The table lists the net spin moments per atom of 6 crystals of space group C2/m, calculated with PBEsol in GPAW 26.7.0. All calculations use structures previously relaxed with r2SCAN. Unlike the other columns, the mean atomic mass follows directly from the formula.

```
crystal    mean atomic mass (u)  net moment per atom (μB)
Zn3CoF8                   33.92                       0.2
HfTaRu2O8                 57.46                       0.1
ScFeAu2O4                 69.84                       0.0
MnH4Br2O2                 27.86                       0.6
Mg3CoF8                   23.65                       0.2
HfTi2TaO8                 48.60                       0.1
```

In most pairs, the crystal with the higher mean atomic mass has the smaller net spin moment per atom. MnH4Br2O2 and Mg3CoF8 run against this tendency: MnH4Br2O2 has the higher mean atomic mass (27.86 u against 23.65 u), yet its net spin moment per atom is larger, 0.6 μB against 0.2 μB. The largest net spin moment per atom in the table belongs to MnH4Br2O2, at 0.6 μB, and the smallest to ScFeAu2O4, at 0.0 μB.

These calculations say nothing about whether each crystal can be made, and some of them exist only on paper.